We calculate the maximum shift of a host atom and outward shift of the neighbours of 13 tellurium vacancies with MACE-MPA-0, using MACE, and collect the values in the table below.

| crystal | crystal structure | defect | max. shift of a host atom (Å) | mean outward shift of neighbours (Å) |
|---|---|---|---|---|
| ZrTe5 | – | Te vacancy (next to 1 Te and 2 Zr), sheet, cell of 35 atoms | 1.367 | -0.401 |
| Y8SbAs3Te4 | R-3m | Te vacancy (site 1 of 2), cell of 31 atoms | 0.138 | -0.120 |
| Mg3Zn5Te8 | Pmm2 | Te vacancy (site 5 of 5), cell of 31 atoms | 0.881 | -0.112 |
| BiSbTe3 | – | Te vacancy (next to 3 Bi and 3 Sb), sheet, cell of 19 atoms | 0.233 | -0.100 |
| SnBiSbTe4 | – | Te vacancy (next to 3 Bi and 3 Sn), sheet, cell of 27 atoms | 0.235 | -0.077 |
| ZnTe | wurtzite | Te vacancy, cell of 35 atoms | 1.512 | 0.017 |
| Sn3PbTe4 | Pm-3m | Te vacancy (next to 2 Pb and 4 Sn), cell of 31 atoms | 0.073 | 0.054 |
| PbTe | rock salt | Te vacancy, cell of 31 atoms | 0.077 | 0.077 |
| FeTe | NiAs type | Te vacancy, cell of 31 atoms | 0.134 | 0.112 |
| BaTe | rock salt | Te vacancy, cell of 31 atoms | 0.124 | 0.124 |
| InSb3Te6 | – | Te vacancy (site 1 of 6), sheet, cell of 19 atoms | 0.366 | 0.146 |
| ZrHfTe2S2 | – | Te vacancy (next to 1 Hf and 2 Zr), sheet, cell of 35 atoms | 0.282 | 0.260 |
| RbFeTe2 | C2/c | Te vacancy, cell of 31 atoms | 0.587 | 0.565 |

Sorting by maximum shift of a host atom leaves the outward shift of the neighbours without a recognizable pattern. The Te vacancy in ZrTe5 marks the lower end of the outward shift of the neighbours values with -0.401 Å, and the Te vacancy in RbFeTe2 the upper end with 0.565 Å.